In a series of VASP 6.6.1 calculations with PBEsol, the surface energy, maximum atomic spin moment and mean nearest-neighbour distance were determined for 14 films that contain iron, and the table summarizes the outcome.

```
crystal         crystal structure    film  surface energy (J/m²)  max. spin moment of an atom (μB)  mean nearest-neighbour distance (Å)
FeB4(010)                    Pnnm   5.3 Å                   4.09                               0.5                               1.7293
Fe4Co(110)                   I4/m   4.4 Å                   3.01                               2.9                               2.3824
Fe2C(001)                    Pnnm   7.0 Å                   2.97                               2.1                               1.8693
FeCo3(001)                   C2/c   8.1 Å                   2.52                               2.7                               2.4111
AlFe3(110)                  Fm-3m   8.0 Å                   2.48                               2.4                               2.4108
Fe3NiP2(100)               Pmn2_1   5.3 Å                   2.39                               2.1                               2.2076
AlFe(110)               CsCl type  10.1 Å                   2.26                               1.9                               2.4461
Fe2CoPt(001)                 Cmcm   6.1 Å                   2.19                               3.0                               2.4490
Fe2CoAu(110)                 Pmmm   6.4 Å                   1.92                               2.8                               2.4297
CrFeSb2(10-10)              P-3m1   6.8 Å                   1.35                               2.9                               2.5408
MnGaFeBi(100)              Pmn2_1   8.2 Å                   1.07                               3.3                               2.5039
KMnFeAs2(110)                Cmme   9.7 Å                   1.05                               2.8                               2.4998
FeCoO2(110)                P4/mmm   6.3 Å                   0.78                               3.7                               2.0652
LiFeO2(001)              I4_1/amd   4.1 Å                   0.74                               3.5                               1.9958
```

Crystals with a larger maximum atomic spin moment tend to have a lower surface energy, although the trend is not strict. One pair that departs from this trend is Fe4Co(110) and AlFe(110). Although the maximum atomic spin moment of Fe4Co(110) is larger (2.9 μB compared with 1.9 μB), its surface energy of 3.01 J/m² is higher than the 2.26 J/m² found for AlFe(110). The surface energy of FeB4(010), 4.09 J/m², is the highest in the set, whereas that of LiFeO2(001), 0.74 J/m², is the lowest.